### Calculated substitution energy, change in volume per atom and distance to the site's neighbours of point defects in crystals that contain chlorine

The table lists substitution energy, change in volume per atom and distance to the site's neighbours for 14 point defects in crystals that contain chlorine, calculated with MACE-MPA-0 in MACE 0.3.16.

```
crystal     crystal structure                                                                defect  substitution energy (eV)  change in volume (%)  mean distance to neighbours (Å)
Cs2BrCl                P4/mmm    S-doped, +1.2% biaxial strain in the (001) plane, cell of 32 atoms                      2.85                 -0.03                            3.887
Ac2BrClO2                P4mm                                             S-doped, cell of 24 atoms                      1.97                  1.16                            3.672
LaCl3                  P6_3/m                                            Br-doped, cell of 24 atoms                      0.51                  1.02                            3.388
Cs2AgBiCl6              Fm-3m                                            Pb-doped, cell of 40 atoms                     -0.94                  3.73                            2.839
Cs2LiCl3                 Cmcm                                            Te-doped, cell of 24 atoms                      3.27                  5.46                            2.712
Mg2PCl                    R3m                                            Se-doped, cell of 28 atoms                     -0.22                  0.66                            2.591
Cs2SnCl6                Fm-3m                                            In-doped, cell of 36 atoms                      0.38                  1.53                            2.560
LiCl                 wurtzite                                            Br-doped, cell of 36 atoms                      0.51                  1.15                            2.538
Cs2HfCl6                Fm-3m                                            Se-doped, cell of 36 atoms                      2.28                  2.32                            2.499
CuCl              zinc blende                                            Br-doped, cell of 32 atoms                      0.25                  1.18                            2.469
CoCl2                   I-42d                                            In-doped, cell of 30 atoms                     -1.19                  2.34                            2.435
AlH6ClO4                 C2/c                                            Se-doped, cell of 48 atoms                      2.94                 -0.46                            2.337
Na2HCl                   C2/m  O-doped, +0.5% biaxial strain in the (10-10) plane, cell of 36 atoms                      0.09                  0.65                            2.299
Li5NCl2                  R-3m                                             C-doped, cell of 32 atoms                      3.96                  2.22                            2.163
```

Within this set, change in volume per atom does not follow distance to the site's neighbours in any clear way. Of all entries, S-doped Cs2BrCl shows the largest distance to the site's neighbours (3.887 Å) and C-doped Li5NCl2 the smallest (2.163 Å). The defects are neutral, and their energies refer to atoms exchanged with the pure elements.